Calculated elastic constant C12 and elastic constant C11 for 9 crystals that contain magnesium are tabulated here. Method: MACE-MPA-0+D3(BJ), program: MACE 0.3.16. Unlike the other columns, the mean atomic mass needs no calculation: the formula fixes it.

```
crystal              mean atomic mass (u)  C12 (GPa)  C11 (GPa)
MgSiO3 (R32)                        20.08     155.81        374
MgTiO3 (R3c)                        24.03     122.72        308
Mg3SeO6 (R-3)                       24.79      85.60        254
MgSe (zinc blende)                  51.64      46.08         66
MgHgO2 (R-3m)                       64.22      44.83        142
MgCu2GeTe4 (I-4)                    91.80      41.45         57
Mg2Hg4Te3Se3 (P3m1)                122.56      38.18         60
Mg2TeSe (R-3m)                      63.80      35.51        105
MgSn3O4 (I4mm)                      55.55      15.06        159
```

- Where the elastic constant C12 is higher, the mean atomic mass is lower in most cases.
- The comparison between MgCu2GeTe4 and MgSn3O4 breaks the pattern. The elastic constant C12 is 41.45 GPa for MgCu2GeTe4 and 15.06 GPa for MgSn3O4, but the mean atomic mass of MgCu2GeTe4, 91.80 u, is higher than the 55.55 u found for MgSn3O4.
- Of all entries, MgSiO3 has the highest elastic constant C12 at 155.81 GPa, while MgSn3O4 has the lowest at 15.06 GPa.